Crystals of the NiAs type: mean nearest-neighbour distance, density of states near the Fermi level and lattice parameter c

The mean nearest-neighbour distance, density of states near the Fermi level and lattice parameter c of 11 crystals of the NiAs type in this table come from PBE calculations in Quantum ESPRESSO.

| crystal | mean nearest-neighbour distance (Å) | DOS within 0.2 eV of the Fermi level (states/eV per atom) | c (Å) |
|---|---|---|---|
| AlCu | 2.596 | 0.244 | 8.1596 |
| LiAg | 2.796 | 0.318 | 8.8983 |
| AuSn | 2.874 | 0.336 | 5.6614 |
| TiN | 2.126 | 0.371 | 5.1205 |
| PdGe | 2.588 | 0.406 | 5.8376 |
| NiSi | 2.359 | 0.445 | 4.8089 |
| SiPb | 2.962 | 0.587 | 7.5153 |
| TcN | 2.154 | 0.656 | 5.6716 |
| NiSe | 2.502 | 0.663 | 5.2132 |
| ScTe | 2.953 | 0.804 | 6.9660 |
| CoSe | 2.454 | 1.000 | 5.2092 |

The largest lattice parameter c belongs to LiAg (8.8983 Å), the smallest to NiSi (4.8089 Å). Crystals with a larger mean nearest-neighbour distance mostly have a larger lattice parameter c as well. An exception: AuSn has a larger mean nearest-neighbour distance than AlCu (2.874 Å against 2.596 Å), while its lattice parameter c is smaller (5.6614 Å against 8.1596 Å). A further exception: SiPb has a larger mean nearest-neighbour distance than LiAg, 2.962 Å against 2.796 Å, but its lattice parameter c is smaller, 7.5153 Å against 8.8983 Å. The mean nearest-neighbour distance barely separates AlCu from PdGe (2.596 Å, 2.588 Å). The lattice parameter c does: 8.1596 Å for AlCu, 5.8376 Å for PdGe.